The table lists the density of states near the Fermi level and surface energy of 12 films that contain germanium. All values were calculated with PBEsol in Quantum ESPRESSO 7.5.

| crystal | crystal structure | film | DOS within 0.2 eV of the Fermi level (states/eV per atom) | surface energy (J/m²) |
|---|---|---|---|---|
| NiPdGe(100) | Pmn2_1 | 7.8 Å | 0.639 | 1.51 |
| PdIrGe(100) | P4/nmm | 9.6 Å | 0.604 | 1.62 |
| Pt2Ge(10-10) | P-62m | 5.9 Å | 0.416 | 1.66 |
| TiGe2(001) | Fddd | 4.4 Å | 0.752 | 1.58 |
| NiSiGe(110) | half-Heusler | 9.8 Å | 0.337 | 1.14 |
| Cu2GeSe4(101) | I-42m | 9.5 Å | 0.631 | 0.36 |
| Hf2Si3Ge(100) | C2 | 6.6 Å | 0.520 | 1.93 |
| NiRuSiGe(001) | P2_1 | 13.9 Å | 0.373 | 2.03 |
| Ni2SiGe(010) | Pmn2_1 | 5.2 Å | 0.629 | 1.90 |
| IrGe(010) | Pnma | 5.3 Å | 0.440 | 1.85 |
| ScTaGe4(110) | F222 | 6.6 Å | 0.449 | 1.53 |
| WSiGe(010) | Cm | 9.2 Å | 0.574 | 2.20 |

The density of states near the Fermi level and the surface energy show no clear relation in this table.